This table gives the density of states near the Fermi level and density for 12 crystals that contain niobium. The values come from calculations with PW91, done in SIESTA. The mean atomic mass in the table was not calculated. It is taken from the formula.

```
crystal      structure  DOS within 0.2 eV of the Fermi level (states/eV per atom)  mean atomic mass (u)  density (g/cm³)
NbAlC2            R-3m                                                      0.187                    36              5.6
KScNb2O6        P4/mmm                                                      0.513                    37              4.7
ZrNbF6           Fm-3m                                                      1.064                    37              3.4
TiNbAl4           Amm2                                                      0.640                    41              4.2
TiNbN2            R-3m                                                      0.433                    42              6.8
NbPF              Cmmm                                                      0.464                    48              4.8
ZrNbN2           P-6m2                                                      0.392                    53              7.7
HfNbCN            P3m1                                                      0.172                    74             10.6
TaNbCN              Pm                                                      0.555                    75             11.0
ZrTa2NbN4         P2/m                                                      0.407                    75             11.2
Nb3Sn       Cu3Au type                                                      1.041                    99              8.7
Nb2PtIrMo4          Pm                                                      1.165                   120             12.2
```

- At the top of the range in density stands Nb2PtIrMo4, with 12.2 g/cm³. At the bottom stands ZrNbF6, with 3.4 g/cm³.
- In most cases, a higher density goes with a higher mean atomic mass.
- NbAlC2 does not fit the pattern when set beside TiNbAl4. Its density is higher (5.6 g/cm³ against 4.2 g/cm³). Its mean atomic mass is lower (36 u against 41 u).
- The lower density of TiNbAl4 comes from the room its atoms take up. The volume per atom is 16.5 Å³, against 10.7 Å³ for NbAlC2. The heavier atoms of TiNbAl4 do not offset this.